**Computed density and c-axis product of resistivity and mean free path of selected crystals of space group P4/mmm that contain molybdenum**

We calculated the density and c-axis product of resistivity and mean free path of 16 crystals of space group P4/mmm that contain molybdenum with PBEsol, using VASP 6.6.1. The table shows the results. The column for mean atomic mass follows from the formula of each crystal and does not depend on the calculations.

```
crystal   density (g/cm³)  c-axis product of resistivity and mean free path (×10⁻¹⁶ Ω m²)  mean atomic mass (u)
TiMoSi4             5.228                                                          21.530                  42.7
Ti3Rh2Mo            8.379                                                          19.054                  74.2
Al2Mo               4.431                                                          16.591                  50.0
Ti2Ru3Mo            9.647                                                          15.705                  82.5
Ti2NiMo             7.309                                                          13.850                  62.6
Ti3Ru2Mo            8.424                                                          12.995                  73.6
CoCuMo2            10.064                                                          11.134                  78.6
TaMo               14.020                                                          10.825                 138.4
Ta2WMo3            14.342                                                           8.210                 138.9
Ti2RuMo             8.284                                                           8.189                  73.2
TaMo2              12.895                                                           7.929                 124.3
NbMo3              10.004                                                           7.597                  95.2
NbMo2               9.871                                                           7.487                  94.9
TaMo3              12.281                                                           7.197                 117.2
NbPtMo2            12.712                                                           5.046                 120.0
Ta3Mo              15.609                                                           4.650                 159.7
```

The c-axis product of resistivity and mean free path of TiMoSi4, 21.530 ×10⁻¹⁶ Ω m², is the largest value in the table, and that of Ta3Mo, 4.650 ×10⁻¹⁶ Ω m², is the smallest. As a tendency, the mean atomic mass decreases as the c-axis product of resistivity and mean free path increases, so crystals with a larger c-axis product of resistivity and mean free path mostly show a lower mean atomic mass. TaMo and NbMo2 break the pattern. The c-axis product of resistivity and mean free path is 10.825 ×10⁻¹⁶ Ω m² for TaMo and 7.487 ×10⁻¹⁶ Ω m² for NbMo2, yet the mean atomic mass of TaMo, 138.4 u, is higher than the 94.9 u of NbMo2. Grouping the crystals shows that the 6 which contain titanium reach a mean c-axis product of resistivity and mean free path of 15.220 ×10⁻¹⁶ Ω m², against 8.667 ×10⁻¹⁶ Ω m² for the others. Although Ta2WMo3 and Ti2RuMo are close in c-axis product of resistivity and mean free path (8.210 ×10⁻¹⁶ Ω m² against 8.189 ×10⁻¹⁶ Ω m²), their mean atomic masses are clearly apart: 138.9 u for Ta2WMo3 and 73.2 u for Ti2RuMo.